Here are 13 crystals that contain cobalt with their densities of states near the Fermi level, calculated with PBEsol using Quantum ESPRESSO. The average atomic mass column needs no calculation beyond the formula itself.

\begin{tabular}{lrr}
\hline
crystal & mean atomic mass (u) & DOS within 0.2 eV of the Fermi level (states/eV per atom) \\
\hline
Nb2Co5Ir (Amm2) & 84.09 & 0.861 \\
MnCo (WC type) & 56.94 & 1.279 \\
CrFeCo2N4 (Cm) & 35.22 & 0.696 \\
LiCo2Ge (Heusler) & 49.36 & 0.586 \\
CoP4 (Immm) & 36.57 & 0.461 \\
Al4CoNiPt2 (P4/mmm) & 76.96 & 0.439 \\
V2CoSe4 (C2/m) & 68.10 & 0.721 \\
FeCo3 (C2/c) & 58.16 & 0.919 \\
ZnCo3PdPt3 (P4mm) & 116.73 & 0.997 \\
CoF3 (ReO3 type) & 28.98 & 1.003 \\
CoNiCu4 (R-3m) & 61.97 & 1.226 \\
CoAu2Sn (Heusler) & 142.90 & 1.256 \\
ZrCo2Sn (Heusler) & 81.95 & 0.332 \\
\hline
\end{tabular}

The mean atomic mass and the density of states near the Fermi level don't seem to be related in any clear way here.